## Results for nitrogen vacancies in crystals that contain nitrogen: density of states near the Fermi level and defect formation energy

For 8 nitrogen vacancies in crystals that contain nitrogen, density of states near the Fermi level and defect formation energy were calculated with PBEsol using SIESTA. The results are given below.

```
crystal,crystal structure,defect,DOS within 0.4 eV of the Fermi level (states/eV per atom),defect formation energy (eV)
Nb2WCN2,P3m1,"N vacancy (next to 6 Nb), cell of 23 atoms",0.31,5.1
Al4PN3,P3m1,"N vacancy (site 1 of 3), cell of 31 atoms",0.14,4.6
Zr3CN2,P-3m1,"N vacancy, cell of 23 atoms",0.30,3.9
AlGa4PN4,R3m,"N vacancy (site 2 of 4), cell of 29 atoms",0.16,3.8
ZrTiN2,R-3m,"N vacancy, cell of 27 atoms",0.39,3.5
ZrTi2N3,P-3m1,"N vacancy (next to 6 Ti), cell of 23 atoms",0.41,3.4
Ta2Mo2CN3,P3m1,"N vacancy (site 1 of 3), cell of 31 atoms",0.41,3.2
Ni2HN,P-4m2,"N vacancy, cell of 31 atoms",0.46,0.9
```

The defect formation energy ranges from 0.9 eV for the N vacancy in Ni2HN to 5.1 eV for the N vacancy in Nb2WCN2. Density of states near the Fermi level and defect formation energy tend to move in opposite directions here. Crystals with a higher density of states near the Fermi level mostly show a lower defect formation energy. The N vacancy in Nb2WCN2 and the N vacancy in AlGa4PN4 do not follow this tendency. The N vacancy in Nb2WCN2 has the higher density of states near the Fermi level (0.31 states/eV per atom against 0.16 states/eV per atom), but its defect formation energy is higher (5.1 eV against 3.8 eV).

The energies below are for neutral defects and assume that atoms are exchanged with the pure elements.